Calculations with SevenNet-0 in SevenNet provide the distance to the site's neighbours and change in volume per atom of the 8 point defects in crystals that contain copper gathered in the table below.

```
crystal    crystal structure                      defect  mean distance to neighbours (Å)  change in volume (%)
AlCu                    C2/m                      10% Sn                            2.841                   3.4
Cu5AuSn6               P-3m1                    5.56% Sb                            2.788                   0.1
NiCuPdSn                Pmmm                      25% Ag                            2.784                   1.4
Ga2Cu                 P4/mmm                    12.5% Al                            2.696                   0.0
CrCuS2                   R3m  Sn-doped, cell of 28 atoms                            2.643                   3.3
Cu                  P6_3/mmc                    6.25% Zn                            2.575                   1.2
MnCu2SnS4              I-42m                    12.5% Mg                            2.441                   2.2
InCu3O2                 R-3m   N-doped, cell of 24 atoms                            1.854                   0.3
```

No clear connection between the distance to the site's neighbours and the change in volume per atom can be made out in this table. Among these crystals the change in volume per atom is largest for AlCu with 10% Sn, at 3.4 %, and smallest for Ga2Cu with 12.5% Al, at 0.0 %.